### Data on crystals that contain molybdenum: volumes per atom

The table lists the volumes per atom of 14 crystals that contain molybdenum, calculated with PBE in the unnamed plane-wave code. The mean atomic mass is not a calculated result but follows from the formula.

```
crystal   structure  volume per atom (Å³)  mean atomic mass (u)
MoTe2      fluorite                 25.46                   117
W3Mo         P4/mmm                 16.05                   162
MoGe5        P4/mmm                 17.51                    77
WMo            Cmmm                 15.86                   140
MoTe5         P-62m                 32.74                   122
MoS       CsCl type                 13.58                    64
TiMoSe4      P4/mmm                 23.66                    77
Mo2Se3        P-6m2                 22.08                    86
ZrMo3C       P4/nmm                 14.91                    78
Mo2Cl        P4/nmm                 19.40                    76
ZnMo3    Cu3Au type                 15.23                    88
AuMo3Pb       Pm-3m                 23.49                   138
MoSi2        P4/mmm                 19.32                    51
LiMg6Mo         R-3                 20.47                    31
```

- Within this table, the mean atomic mass does not follow the volume per atom in any clear way.
- TiMoSe4 and AuMo3Pb have nearly the same volume per atom, 23.66 Å³ and 23.49 Å³, but clearly different mean atomic masses, 77 u and 138 u.
- The largest volume per atom in the table belongs to MoTe5, at 32.74 Å³, and the smallest to MoS, at 13.58 Å³.